The table lists 13 films that contain indium with their mean nearest-neighbour distance, electron affinity and minimum direct gap. All values were calculated with PBE in VASP 6.6.1.

```
crystal	crystal structure	film	mean nearest-neighbour distance (Å)	electron affinity (eV)	minimum direct gap (eV)
InAlSb2(11-20)	R3m	6.8 Å	2.735	4.6	0.4
Ga2InN3(010)	Cm	15.0 Å	1.977	4.5	0.7
CuInS2(110)	I-42d	5.9 Å	2.305	4.3	0.9
Al5Ga5In5As9P6(010)	–	10 Å, P at the surface	2.464	4.3	0.9
InBP2(11-20)	P3m1	7.3 Å	2.099	4.2	1.0
InBSbP(11-20)	P3m1	3.9 Å	2.125	4.2	1.0
InAs(10-10)	wurtzite	7.6 Å	2.635	4.1	0.8
In2SbAs(11-20)	P3m1	9.1 Å	2.706	4.0	0.9
AlGaInP3(010)	Imm2	4.0 Å	2.345	3.8	1.7
ScInO3(001)	C2/m	19.9 Å	2.091	3.8	2.6
Al2In3SbAs4(11-20)	R3m	4.3 Å	2.539	3.7	1.7
GaIn2As3(100)	Imm2	4.3 Å	2.509	3.6	1.6
In5As3P2(11-20)	R3m	4.3 Å	2.564	3.6	1.7
```

Crystals with a larger minimum direct gap mostly have a smaller electron affinity. Compare ScInO3(001) with GaIn2As3(100). The minimum direct gap is 2.6 eV for ScInO3(001) and 1.6 eV for GaIn2As3(100). The electron affinity is 3.8 eV for ScInO3(001) and 3.6 eV for GaIn2As3(100), so it is larger for the crystal with the larger minimum direct gap. Of all crystals in the table, ScInO3(001) has the largest minimum direct gap and InAlSb2(11-20) the smallest.